A table of density and volume per atom for crystals of two elements

We calculated the density and volume per atom of 9 crystals of two elements with PBEsol, using VASP, and collected the results in the table. The mean atomic mass is not a calculated result. It follows directly from the formula.

| crystal | mean atomic mass (u) | density (g/cm³) | volume per atom (Å³) |
|---|---|---|---|
| PtSb2 (fluorite) | 146 | 10.37 | 23.42 |
| TlCl (rock salt) | 120 | 6.27 | 31.74 |
| Ta2Bi (P6_3/mmc) | 190 | 15.97 | 19.79 |
| PbS (Cmcm) | 120 | 7.89 | 25.18 |
| PtP (zinc blende) | 113 | 10.07 | 18.64 |
| NaI (P2_13) | 75 | 3.79 | 32.83 |
| SnO2 (P4_2/mnm) | 50 | 6.84 | 12.20 |
| ZrH2 (fluorite) | 31 | 5.72 | 9.02 |
| RuSb2 (Pnnm) | 115 | 9.08 | 21.00 |

Crystals with a higher mean atomic mass mostly have a higher density as well. Not every pair follows this. For TlCl and PtP the mean atomic mass is 120 u and 113 u, and the density is 6.27 g/cm³ and 10.07 g/cm³, so TlCl has the higher mean atomic mass but the lower density. Density is mean atomic mass over volume per atom. For TlCl the volume per atom is 31.74 Å³ and for PtP it is 18.64 Å³, so TlCl ends up less dense even though its atoms are heavier. Among these crystals, NaI has the lowest density (3.79 g/cm³) and Ta2Bi the highest (15.97 g/cm³).